The rows hold 11 crystals that contain zirconium. Their formation energy, minimum direct gap and effective electron mass are calculated values, obtained with PBEsol in GPAW. Mean atomic mass comes from the formula alone, not from the calculations.

| crystal | formation energy (eV/atom) | minimum direct gap (eV) | mean atomic mass (u) | electron mass (mₑ) |
|---|---|---|---|---|
| ZrHfO4 (C2) | -3.168 | 4.7 | 55.62 | 0.69 |
| Zr2HfO6 (C2) | -3.161 | 4.7 | 50.77 | 0.63 |
| Sr2ZrSnO6 (I4/m) | -2.873 | 4.1 | 48.12 | 0.51 |
| KLaZr2O6 (I-42m) | -3.268 | 3.7 | 45.64 | 3.05 |
| ZrHfGe2O8 (C222) | -2.533 | 3.1 | 45.25 | 0.55 |
| Ba2Zr2Ti3O12 (R-3) | -3.178 | 3.0 | 41.72 | 2.35 |
| ZrTiGe2O6 (Pmm2) | -2.274 | 2.0 | 38.03 | 0.44 |
| ZrTi2GeO8 (I-4m2) | -2.579 | 1.8 | 32.30 | 1.02 |
| Zr3Si3N8 (R-3m) | -1.102 | 1.5 | 33.57 | 0.50 |
| ZrSnPb2Se6 (Cm) | -0.550 | 0.8 | 109.82 | 0.51 |
| ZrSiC2 (Cm) | -0.005 | 0.4 | 35.83 | 0.61 |

KLaZr2O6 has the largest effective electron mass in the table, 3.05 mₑ. ZrTiGe2O6 has the smallest effective electron mass, 0.44 mₑ. Where the effective electron mass is larger, the formation energy is mostly lower. One exception is ZrSiC2. Its effective electron mass is larger than that of ZrTiGe2O6, 0.61 mₑ against 0.44 mₑ. Yet its formation energy is higher, -0.005 eV/atom against -2.274 eV/atom.